We calculated the volume per atom, longitudinal speed of sound, elastic constant C44 and Debye temperature of 9 crystals of space group R3m that contain phosphorus with GFN1-xTB, running the calculations in tblite. The table gathers the results.

\begin{tabular}{lrrrr}
\hline
crystal & volume per atom (Å³) & longitudinal speed of sound (km/s) & C44 (GPa) & elastic Debye temperature (K) \\
\hline
B5P3N2 & 9.6 & 11.8 & 147 & 1090.55 \\
B5P4N & 10.8 & 11.0 & 129 & 985.73 \\
Al4GaP5 & 21.6 & 6.8 & 34 & 459.67 \\
In4As3P & 27.7 & 3.8 & 13 & 189.90 \\
AlIn4P5 & 25.4 & 5.0 & 24 & 286.24 \\
Ga6BiPO14 & 12.5 & 5.0 & 23 & 354.94 \\
Al3In4P7 & 24.2 & 5.4 & 25 & 318.12 \\
AlGa2In2P5 & 23.5 & 5.4 & 29 & 335.01 \\
AlGa3SbP3 & 23.4 & 5.2 & 29 & 325.36 \\
\hline
\end{tabular}

In this table, volume per atom and Debye temperature tend to pull against each other, with a larger volume per atom in most cases pairing with a lower Debye temperature. Not every pair follows this rule. Al4GaP5 has a larger volume per atom than Ga6BiPO14 (21.6 Å³ against 12.5 Å³), yet its Debye temperature is higher: 459.67 K against 354.94 K.

Averaged over the 4 crystals that contain indium, the volume per atom is 25.2 Å³, compared with 15.6 Å³ for the remaining crystals. For volume per atom, the table runs from 9.6 Å³ for B5P3N2 up to 27.7 Å³ for In4As3P.